Band gap and mean nearest-neighbour distance of crystals that contain oxygen

Below are 7 crystals that contain oxygen. Their band gap and mean nearest-neighbour distance were calculated with rSCAN. The program was VASP. Note the difference between the columns. The mean atomic mass follows from the formula, not from the calculations.

```json
[
  {"crystal": "CaCO3", "structure": "R-3c", "band gap (eV)": 5.7, "mean nearest-neighbour distance (Å)": 1.50, "mean atomic mass (u)": 20.0},
  {"crystal": "GaInO3", "structure": "C2/m", "band gap (eV)": 2.1, "mean nearest-neighbour distance (Å)": 1.97, "mean atomic mass (u)": 46.5},
  {"crystal": "YAlO3", "structure": "cubic perovskite", "band gap (eV)": 3.4, "mean nearest-neighbour distance (Å)": 1.99, "mean atomic mass (u)": 32.8},
  {"crystal": "Ba2ScCu3O7", "structure": "Pmmm", "band gap (eV)": 0.0, "mean nearest-neighbour distance (Å)": 2.05, "mean atomic mass (u)": 47.9},
  {"crystal": "BaTiO3", "structure": "P4mm", "band gap (eV)": 2.2, "mean nearest-neighbour distance (Å)": 2.10, "mean atomic mass (u)": 46.6},
  {"crystal": "Hf5N5O2", "structure": "C2/m", "band gap (eV)": 0.0, "mean nearest-neighbour distance (Å)": 2.16, "mean atomic mass (u)": 82.9},
  {"crystal": "NdO", "structure": "rock salt", "band gap (eV)": 0.0, "mean nearest-neighbour distance (Å)": 2.50, "mean atomic mass (u)": 80.1}
]
```

As a rule, a larger band gap goes with a lower mean atomic mass in this table. The tendency does not hold for BaTiO3 and GaInO3. The band gap of BaTiO3 is 2.2 eV, that of GaInO3 is 2.1 eV. The mean atomic mass of BaTiO3 is 46.6 u, that of GaInO3 is 46.5 u, so it is higher for BaTiO3.